For 13 crystals that contain silicon the calculated volume per atom and density are given below. The calculations used PBE and were run in the unnamed plane-wave code. Unlike the other columns, the mean atomic mass is taken from the formula rather than calculated.

```
crystal	structure	volume per atom (Å³)	mean atomic mass (u)	density (g/cm³)
SiC3	ReO3 type	13.0	16.0	2.1
SiO2	P4_12_12	15.3	20.0	2.2
SiO2	P3_221	13.4	20.0	2.5
SiC	Cm	10.5	20.0	3.2
Si3C2	R-3c	11.1	21.7	3.3
GaSi2S2	P-6m2	26.3	38.0	2.4
SiGe2N2	P4/mbm	14.4	40.3	4.6
Si2Se	Pn-3m	30.2	45.0	2.5
Zr2Si3	P-6m2	18.4	53.3	4.8
BaGaSiCl	P-6m2	45.7	67.6	2.5
La3Si2O	P6/mmm	35.0	81.5	3.9
SiBiS	P6_3/mmc	21.4	89.7	7.0
NiPt3Si4	R3	14.4	94.5	10.9
```

Of all entries, NiPt3Si4 shows the highest density (10.9 g/cm³) and SiC3 the lowest (2.1 g/cm³). Broadly, a higher mean atomic mass comes with a higher density in this table, although the pattern is not strict. The tendency does not hold for GaSi2S2 and SiC. Although GaSi2S2 has the higher mean atomic mass, 38.0 u compared with 20.0 u, its density of 2.4 g/cm³ is lower than the 3.2 g/cm³ of SiC. One might expect GaSi2S2 to be denser than SiC, given its heavier atoms. It is less dense because its atoms take up more room: 26.3 Å³ per atom versus 10.5 Å³. With density being mean atomic mass over volume per atom, that is the full explanation.